Density and volume per atom of crystals that contain antimony

Below are density and volume per atom of 10 crystals that contain antimony, calculated with revPBE using VASP. Unlike the other columns, the mean atomic mass needs no calculation beyond the formula.

| crystal | mean atomic mass (u) | density (g/cm³) | volume per atom (Å³) |
|---|---|---|---|
| Mg3Sb2 (P-3m1) | 63 | 3.9 | 27.18 |
| CaSi2Sb2 (P-3m1) | 68 | 4.4 | 25.84 |
| GaSb (zinc blende) | 96 | 5.2 | 30.76 |
| InSb (zinc blende) | 118 | 5.2 | 37.54 |
| YSb (rock salt) | 105 | 5.7 | 30.48 |
| GaSb (I-4m2) | 96 | 6.4 | 24.69 |
| InSb (rock salt) | 118 | 6.6 | 29.90 |
| MnSb (NiAs type) | 88 | 7.0 | 21.01 |
| InSb3 (Fm-3m) | 120 | 7.2 | 27.72 |
| TaSbSe (P4/mmm) | 127 | 8.4 | 25.10 |

The highest density in the table belongs to TaSbSe, at 8.4 g/cm³, and the lowest to Mg3Sb2, at 3.9 g/cm³. As a rule, the entries with a higher mean atomic mass are also those with a higher density. InSb (zinc blende) and MnSb go against this: InSb (zinc blende) has the higher mean atomic mass of the two (118 u against 88 u), yet its density is lower, 5.2 g/cm³ against 7.0 g/cm³. InSb (zinc blende) is the less dense of the two even with heavier atoms. The reason is the room they take, 37.54 Å³ per atom compared with 21.01 Å³ for MnSb, because density is mass per atom over volume per atom. The mean atomic mass barely separates InSb (zinc blende) (118 u) from InSb3 (120 u), whereas the density does: 5.2 g/cm³ against 7.2 g/cm³.